**Calculated outward shift of the neighbours and defect formation energy, magnesium vacancies**

We calculate outward shift of the neighbours and defect formation energy for 12 magnesium vacancies with MACE-MPA-0+D3(BJ), running MACE, and list the results below.

| crystal | crystal structure | defect | mean outward shift of neighbours (Å) | defect formation energy (eV) |
|---|---|---|---|---|
| MgHgS2 | R3m | Mg vacancy, cell of 27 atoms | -0.13 | 4.8 |
| Mg2Zn3CdTe6 | P3m1 | Mg vacancy (site 1 of 2), cell of 35 atoms | -0.27 | 2.9 |
| MgZnSi2O6 | R3 | Mg vacancy, cell of 39 atoms | 0.05 | 7.2 |
| MgHgTeSe | R3m | Mg vacancy, cell of 27 atoms | -0.08 | 2.7 |
| Mg4ZrTiO8 | C2/m | Mg vacancy (4-fold site), cell of 27 atoms | 0.08 | 8.3 |
| MgZn2O3 | R3 | Mg vacancy (site 1 of 2), cell of 23 atoms | 0.18 | 7.7 |
| SrMg2Bi2 | P-3m1 | Mg vacancy, cell of 29 atoms | -0.06 | 1.7 |
| MgBr2 | CdI2 type | Mg vacancy, −0.5% biaxial strain in the (0001) plane, cell of 26 atoms | 0.06 | 0.2 |
| MgCdF4 | P4/mmm | Mg vacancy, cell of 23 atoms | 0.23 | 11.0 |
| Mg3Cd3SeS5 | P3m1 | Mg vacancy (next to 1 S and 3 Se), cell of 35 atoms | -0.13 | 4.7 |
| Mg5ZnO6 | Cmmm | Mg vacancy (site 2 of 3), cell of 23 atoms | 0.09 | 7.7 |
| Mg3ZnO4 | Pm-3m | Mg vacancy, cell of 31 atoms | 0.10 | 6.6 |

Among these crystals, the Mg vacancy in MgCdF4 shows the largest outward shift of the neighbours (0.23 Å), while the Mg vacancy in Mg2Zn3CdTe6 shows the smallest (-0.27 Å). The outward shift of the neighbours and the defect formation energy tend to rise together here: a larger outward shift of the neighbours usually comes with a higher defect formation energy. Not every pair follows the pattern. For the Mg vacancy in MgBr2 and the Mg vacancy in MgHgS2, the outward shifts of the neighbours are 0.06 Å and -0.13 Å, so the Mg vacancy in MgBr2 has the larger outward shift of the neighbours, yet the defect formation energies are 0.2 eV and 4.8 eV, and the defect formation energy of the Mg vacancy in MgBr2 is the lower one. For the 5 entries that contain oxygen, the mean outward shift of the neighbours comes to 0.10 Å. The other entries give -0.05 Å. Each defect is neutral, and its energy counts atoms exchanged with the pure elements.